Below we give the Young's modulus and minimum optical phonon frequency for 11 crystals that contain gallium, as calculated with PET-OMat-S+D3(BJ) in UPET.

```
crystal,Young's modulus (GPa),min. optical phonon at Γ (cm⁻¹)
Al3Ga5Se8 (P3m1),44.6,12.8
Ga2TeSe (P6_3mc),41.3,17.4
AlGaIn2Sb4 (P-4m2),55.1,35.3
Ga2CdPbAs4 (I-42m),63.7,39.4
GaAlAs2 (R3m),100.6,60.3
AlGa2As2P (Imm2),105.2,72.0
LaSc5GaN7 (Cm),239.9,92.7
AlGa2P2N (Cm),149.8,111.7
AlGa3In2N6 (P31m),221.0,117.7
AlGa4InN6 (R3),250.5,126.3
YGaN2 (P-4m2),92.6,162.7
```

The highest Young's modulus belongs to AlGa4InN6 (250.5 GPa) and the lowest Young's modulus to Ga2TeSe (41.3 GPa). A higher Young's modulus mostly goes with a higher minimum optical phonon frequency in this set. One exception is LaSc5GaN7: its Young's modulus is higher than that of YGaN2 (239.9 GPa against 92.6 GPa), yet its minimum optical phonon frequency is lower (92.7 cm⁻¹ against 162.7 cm⁻¹). Averaged over the 5 crystals that contain nitrogen, the Young's modulus is 190.8 GPa. The other crystals give a mean of 68.4 GPa.